### Computed formation energy, shear modulus and Poisson's ratio for crystals that contain silicon

The formation energy, shear modulus and Poisson's ratio of 13 crystals that contain silicon were computed with LDA in Quantum ESPRESSO. The table collects the results.

| crystal | structure | formation energy (eV/atom) | shear modulus (GPa) | Poisson's ratio |
|---|---|---|---|---|
| SiGeSe2S2 | C2 | -0.430 | 16.15 | 0.25 |
| SiGe | NiAs type | 0.290 | 30.79 | 0.34 |
| Cu2HgSiS4 | I-42m | -0.521 | 32.19 | 0.35 |
| Mg2Si | antifluorite | -0.171 | 49.00 | 0.18 |
| SiGe | wurtzite | 0.025 | 58.88 | 0.22 |
| SrLaCu4Si4 | Cmmm | -0.526 | 69.24 | 0.25 |
| CoPtSi | half-Heusler | -0.580 | 82.17 | 0.34 |
| RuWSi | half-Heusler | -0.172 | 87.44 | 0.34 |
| PtRhSi | half-Heusler | -0.833 | 89.48 | 0.34 |
| TiNiSi | half-Heusler | -0.844 | 105.15 | 0.26 |
| ZrSiO4 | I4_1/amd | -3.564 | 106.68 | 0.30 |
| FeSi | CsCl type | -0.689 | 130.63 | 0.29 |
| Ca2SiGeO6 | Fm-3m | -2.958 | 151.42 | 0.23 |

There is a tendency for the formation energy to decrease as the shear modulus increases. The tendency does not hold for SiGe (wurtzite) and SiGeSe2S2. Although the shear modulus of SiGe (wurtzite) is higher (58.88 GPa against 16.15 GPa), its formation energy is higher (0.025 eV/atom against -0.430 eV/atom). A second deviation occurs for RuWSi and Cu2HgSiS4. Although the shear modulus of RuWSi is higher (87.44 GPa against 32.19 GPa), its formation energy is higher (-0.172 eV/atom against -0.521 eV/atom). The shear modulus is highest for Ca2SiGeO6 and lowest for SiGeSe2S2. These calculations do not show whether all of these crystals can be made. Some exist only on paper.